A table of density of states near the Fermi level, substitution energy and distance to the site's neighbours for point defects in crystals that contain arsenic

The table we put together listed the density of states near the Fermi level, substitution energy and distance to the site's neighbours of 16 point defects in crystals that contain arsenic, all calculated with PBEsol in the unnamed plane-wave code.

```
crystal      crystal structure                      defect  DOS within 0.4 eV of the Fermi level (states/eV per atom)  substitution energy (eV)  mean distance to neighbours (Å)
ZrPdAs                   P-62m  Nb-doped, cell of 27 atoms                                                      0.593                       1.5                           2.9152
In8As5N3                 I-4m2  Ge-doped, cell of 32 atoms                                                      0.236                       0.9                           2.6207
Ga4Sb3As                 P-43m  Si-doped, cell of 32 atoms                                                      0.124                       0.8                           2.4216
GaAl3As4                 P-3m1  Si-doped, cell of 32 atoms                                                      0.303                       0.8                           2.5847
ZrAs                  P6_3/mmc  Si-doped, cell of 32 atoms                                                      0.334                       0.8                           2.6149
In2SbAs                    R3m  Sn-doped, cell of 28 atoms                                                      0.144                       0.7                           2.7535
Ga2InSb2As                P3m1  Sn-doped, cell of 24 atoms                                                      0.121                       0.4                           2.7054
InAs                 rock salt  Cd-doped, cell of 32 atoms                                                      0.552                       0.4                           2.8331
ZrZn4Sb2As2             P4/mmm  Hf-doped, cell of 36 atoms                                                      0.293                       0.4                           2.7999
Ga3AlAs4                 Pm-3m  Sn-doped, cell of 32 atoms                                                      0.464                       0.4                           2.7826
HfTiGa2As2                  C2  Nb-doped, cell of 36 atoms                                                      0.309                       0.1                           2.8307
In7Sb2As5                 C2/m  Sn-doped, cell of 28 atoms                                                      0.501                       0.1                           3.0003
Ca3As2P                  P-62m  Sc-doped, cell of 36 atoms                                                      0.150                      −0.1                           2.7844
ZrPd7As2                I4/mmm  Pt-doped, cell of 30 atoms                                                      0.420                      −0.3                           2.8182
Cu3AsS4                  I-42m   P-doped, cell of 32 atoms                                                      0.225                      −0.6                           2.1172
In2AsN                    P3m1   S-doped, cell of 36 atoms                                                      0.166                      −2.0                           2.6760
```

The highest substitution energy in the table belonged to Nb-doped ZrPdAs (1.5 eV), and the lowest substitution energy belonged to S-doped In2AsN (−2.0 eV). The distances to the site's neighbours and substitution energies in the table did not line up in any clear way. The distance to the site's neighbours alone did not settle the substitution energy. Sn-doped Ga2InSb2As at 2.7054 Å and S-doped In2AsN at 2.6760 Å were close in distance to the site's neighbours, yet their substitution energies were 0.4 eV and −2.0 eV. We treated the defects as neutral. Their energies assumed that atoms were exchanged with the pure elements.